Using GPAW 26.7.0 with PBE, the maximum atomic spin moment and work function were calculated for 15 films that contain iron, and the results are gathered in the table. We used crystal structures relaxed earlier with PBEsol.

```
crystal,crystal structure,film,max. spin moment of an atom (μB),work function (eV)
FeCo3Pd2(11-20),–,"8 Å, Fe at the surface",2.963,4.03
FeNiPt2(110),–,"8 Å, Ni at the surface",3.012,5.03
FeF2(001),rutile,7.1 Å,3.632,3.27
FePd(11-20),R-3m,6.7 Å,2.990,4.41
Fe3Ni5Ru2(110),–,"9 Å, Ru at the surface",2.598,4.84
Fe2As(100),P4/nmm,8.9 Å,2.527,4.57
FeNi(11-20),WC type,7.4 Å,2.893,4.26
LiFe6Ge4(0001),R-3m,12.7 Å,1.924,4.68
MnFe2Co(110),P4/mmm,5.9 Å,2.948,4.61
FeCu3(110),–,"10 Å, Fe at the surface",2.832,3.97
FePt(101),P4/mmm,10.9 Å,2.915,5.05
FeCo(110),CsCl type,9.9 Å,2.764,4.11
Ga2Fe3B10(010),–,"8 Å, Ga at the surface",0.717,4.51
MnAl2FeSn2(001),P-4m2,6.0 Å,2.405,4.51
FeGe(001),P2_13,9.2 Å,1.905,4.38
```

Among these crystals, FeF2(001) has the largest maximum atomic spin moment at 3.632 μB, while Ga2Fe3B10(010) has the smallest at 0.717 μB. Within this table, the work function and the maximum atomic spin moment show no clear relation to each other. Although Fe2As(100) and Ga2Fe3B10(010) are almost identical in work function (4.57 eV versus 4.51 eV), they differ noticeably in maximum atomic spin moment (2.527 μB versus 0.717 μB).